Values of density and volume per atom in crystals that contain beryllium

The table lists the density and volume per atom of 16 crystals that contain beryllium, calculated with MACE-MPA-0 in MACE. Unlike the other columns, the mean atomic mass does not come from the calculations but from the formula.

| crystal | structure | mean atomic mass (u) | density (g/cm³) | volume per atom (Å³) |
|---|---|---|---|---|
| ZnBeTeSe | P3m1 | 70.2 | 5.003 | 23.31 |
| ZnBe | R-3m | 37.2 | 5.695 | 10.85 |
| BeSiCO | Amm2 | 16.3 | 2.888 | 9.36 |
| MnBe3 | Cu3Au type | 20.5 | 4.107 | 8.29 |
| ZnBe2Al2Ni | Pm | 32.7 | 4.124 | 13.16 |
| ZnBeSe2 | P3m1 | 58.1 | 4.657 | 20.71 |
| Ti3BeGa2 | P-3m1 | 48.7 | 5.482 | 14.74 |
| Be3B2O6 | P4_2/mnm | 13.2 | 3.108 | 7.03 |
| Mg3Zn2Be3S8 | C2/m | 30.4 | 2.900 | 17.43 |
| CsBe2BO3F2 | R32 | 27.5 | 3.142 | 14.55 |
| RbBe2BO3F2 | R32 | 22.3 | 2.764 | 13.37 |
| BeOs2Si | Heusler | 104.4 | 14.632 | 11.85 |
| Mg2BeO3 | Imm2 | 17.6 | 2.818 | 10.37 |
| Mg2BeB2O6 | Pnn2 | 15.9 | 3.029 | 8.73 |
| TiBe | CsCl type | 28.4 | 3.765 | 12.54 |
| ZnBe5O6 | Cm | 17.2 | 3.619 | 7.89 |

The volume per atom ranges from 7.03 Å³ for Be3B2O6 to 23.31 Å³ for ZnBeTeSe. Across the table, volume per atom and mean atomic mass largely rise together. Mg3Zn2Be3S8 and BeOs2Si do not follow this: Mg3Zn2Be3S8 has the larger volume per atom (17.43 Å³ against 11.85 Å³), but its mean atomic mass is lower (30.4 u against 104.4 u).